So far I have finished 9 point defects in crystals that contain selenium. The table shows their change in volume per atom and distance to the site's neighbours, all calculated with PBEsol in the unnamed plane-wave code.

| crystal | crystal structure | defect | change in volume (%) | mean distance to neighbours (Å) |
|---|---|---|---|---|
| Cu2GeSe2S | Cmc2_1 | N-doped, cell of 36 atoms | −3.05 | 1.936 |
| GaCuSe2 | I-42d | C-doped, cell of 32 atoms | −2.78 | 2.149 |
| Zn6Se5S | P3m1 | P-doped, cell of 48 atoms | 0.00 | 2.311 |
| PdSeS | Pca2_1 | As-doped, cell of 24 atoms | −5.89 | 2.436 |
| AlGa2InSe6 | R3 | Zn-doped, cell of 30 atoms | −0.13 | 2.599 |
| ZnSe | wurtzite | Si-doped, cell of 36 atoms | 1.54 | 2.609 |
| KLiSe | P4/nmm | Zn-doped, cell of 48 atoms | 1.15 | 2.671 |
| ScZrAgSe4 | Imma | Lu-doped, cell of 28 atoms | 0.97 | 2.771 |
| TaNb3Se8 | P2/m | Sb-doped, cell of 24 atoms | 3.67 | 2.789 |

I see a general tendency for a larger distance to the site's neighbours to go with a larger change in volume per atom. The trend fails for As-doped PdSeS and C-doped GaCuSe2. As-doped PdSeS leads in distance to the site's neighbours, 2.436 Å to 2.149 Å, and yet its change in volume per atom of −5.89 % is smaller than the −2.78 % of C-doped GaCuSe2.